Crystals with the rock-salt structure that contain nitrogen and their computed volume per atom and density

I calculated the volume per atom and density of 6 crystals with the rock-salt structure that contain nitrogen with optB88-vdW, using Quantum ESPRESSO 7.5, and put the results in the table below. The mean atomic mass column comes straight from the chemical formula, not from the calculations.

```
crystal  volume per atom (Å³)  mean atomic mass (u)  density (g/cm³)
WN                     10.368                    99            15.84
TaN                    10.780                    97            15.02
ScN                    11.403                    29             4.29
HfN                    11.626                    96            13.75
ZrN                    12.129                    53             7.20
InN                    12.936                    64             8.27
```

Every crystal keeps its place whether I rank them by density or by mean atomic mass.